**Calculated volume per atom and elastic constant C13 of crystals that contain aluminium**

Calculations with PBEsol+D3 in SIESTA have now been completed for 11 crystals that contain aluminium, and the table presents the resulting volume per atom and elastic constant C13.

```
crystal	structure	volume per atom (Å³)	C13 (GPa)
AlGa2As3	P3m1	22.744	36.7
AlAgO2	R-3m	10.877	67.3
AlCuO2	R-3m	9.793	88.4
AlInBiP	P3m1	28.361	28.1
AlInSbP	P3m1	27.094	31.6
AlTlSe2	I4/mcm	25.067	20.9
AlAgS2	I-42d	20.398	72.0
Al3SbAsP	P3m1	24.017	37.3
Al2TeSe	R3m	27.437	14.6
AlAgO2	I-42d	12.414	114.1
AlTlAsP	R3m	24.737	36.1
```

The highest elastic constant C13 in the table belongs to AlAgO2 (I-42d) (114.1 GPa), the lowest to Al2TeSe (14.6 GPa). The table shows a tendency for the volume per atom to decrease as the elastic constant C13 increases, though not without exceptions. One departure from the trend concerns AlInBiP and AlTlSe2. With an elastic constant C13 of 28.1 GPa, AlInBiP lies above AlTlSe2 at 20.9 GPa, but its volume per atom, 28.361 Å³, is larger than that of AlTlSe2, 25.067 Å³. The 3 crystals that contain oxygen have a mean elastic constant C13 of 89.9 GPa, compared with 34.7 GPa for the others. Whether every one of these crystals can be prepared is not shown by calculations of this kind, and some exist only on paper.